# Calculated distance to the site's neighbours and substitution energy of nitrogen-doped crystals

This table gives the distance to the site's neighbours and substitution energy for 10 nitrogen-doped crystals. The values come from calculations with MACE-MPA-0, done in MACE 0.3.16.

| crystal | crystal structure | defect | mean distance to neighbours (Å) | substitution energy (eV) |
|---|---|---|---|---|
| ScTaC2 | R-3m | N-doped, cell of 28 atoms | 2.2807 | -1.888 |
| NbVC2 | P-6m2 | N-doped, cell of 36 atoms | 2.1919 | -1.240 |
| TiTa3Al2C2 | P3m1 | N-doped, cell of 32 atoms | 2.1805 | -0.321 |
| Ga3InP4 | Amm2 | N-doped, cell of 32 atoms | 2.1198 | 1.371 |
| CsOs2O6 | Fd-3m | N-doped, cell of 36 atoms | 1.7846 | 2.061 |
| Zr3O | P6_322 | N-doped, cell of 24 atoms | 2.2658 | 2.243 |
| MoB2 | P6_3/mmc | N-doped, cell of 48 atoms | 1.7314 | 2.662 |
| AlGaO3 | Cm | N-doped, cell of 30 atoms | 1.8393 | 4.703 |
| Al2O3 | R-3c | N-doped, cell of 40 atoms | 1.8974 | 4.990 |
| Li3PO4 | Pmn2_1 | N-doped, cell of 32 atoms | 1.5982 | 5.324 |

The distance to the site's neighbours ranges from 1.5982 Å for N-doped Li3PO4 to 2.2807 Å for N-doped ScTaC2. The table shows an inverse link. A higher substitution energy mostly comes with a smaller distance to the site's neighbours. The tendency fails for N-doped Zr3O and N-doped TiTa3Al2C2. Of the two, N-doped Zr3O has the higher substitution energy, with 2.243 eV against -0.321 eV. But the distance to the site's neighbours of N-doped Zr3O is larger: 2.2658 Å against 2.1805 Å. The defects are neutral. Their energies are for atoms exchanged with the pure elements.